## Crystals of space group P-3m1: bulk modulus and elastic constant C13

We worked through 15 crystals of space group P-3m1 in UPET, computing the bulk modulus and elastic constant C13 of each with PET-OMAD-S, and the results went into the table below.

```
crystal,bulk modulus (GPa),C13 (GPa)
Li13Ge5,34.08,1
LiGaS2,66.05,20
CaPb2Bi2,33.74,24
Ge2Pb,45.93,28
SrHg2As2,49.33,31
MgTl2C2,62.41,44
BaAl2C2,103.77,52
Al3Cu,87.40,65
NiCuSb2,95.95,69
YScInN3,174.66,90
Zr2RuN3,258.16,173
Hf2MoN3,272.06,186
HfTaN2,280.73,188
Ta5NbC6,300.81,229
WMo2N3,353.36,238
```

- When we lined up bulk modulus against elastic constant C13, the crystals with a higher bulk modulus mostly had a higher elastic constant C13 too, though not in every case.
- An exception we marked was LiGaS2. Its bulk modulus of 66.05 GPa was higher than the 45.93 GPa of Ge2Pb, but its elastic constant C13 of 20 GPa came out lower than the 28 GPa of Ge2Pb.
- The highest bulk modulus in the table belonged to WMo2N3 (353.36 GPa), and the lowest bulk modulus belonged to CaPb2Bi2 (33.74 GPa).